### Computed elastic constant C13 and Drude plasma energy for crystals that contain tin

The table below gives elastic constant C13 and Drude plasma energy for 18 crystals that contain tin. All values were obtained from PBEsol calculations carried out in VASP.

\begin{tabular}{lrr}
\hline
crystal & C13 (GPa) & Drude plasma energy (eV) \\
\hline
RhSn (NiAs type) & 117.7 & 6.127 \\
NiPdSn2 (P-3m1) & 97.1 & 6.890 \\
PtSn (NiAs type) & 96.0 & 7.294 \\
PdPtSn2 (P-3m1) & 95.8 & 7.151 \\
InAuPdSn (P3m1) & 85.8 & 7.139 \\
AuRhSn2 (P-3m1) & 83.9 & 6.780 \\
CoAuSn2 (P-3m1) & 81.9 & 5.795 \\
NiAgSn2 (P-3m1) & 72.1 & 6.467 \\
CoAuSn4 (P4/mmm) & 66.8 & 5.030 \\
InCu2Sn (P-6m2) & 65.3 & 7.895 \\
In2Ni3Sn (P6/mmm) & 63.9 & 4.995 \\
CuAuSn2 (P-3m1) & 63.5 & 7.850 \\
AgPdSnSb (P3m1) & 60.2 & 6.308 \\
CuAgSn2 (P-3m1) & 56.2 & 7.502 \\
AgAuSn2 (P-3m1) & 54.8 & 7.227 \\
Si3Sn (P-4m2) & 52.5 & 9.334 \\
SiSn3 (P-4m2) & 36.5 & 8.730 \\
Y3Mg2Sn (P-3m1) & 18.4 & 2.493 \\
\hline
\end{tabular}

Sorting the crystals by elastic constant C13 does not bring any clear order into their Drude plasma energies. With almost equal elastic constants C13 (63.9 GPa for In2Ni3Sn, 63.5 GPa for CuAuSn2), the two crystals still differ distinctly in Drude plasma energy: 4.995 eV against 7.850 eV.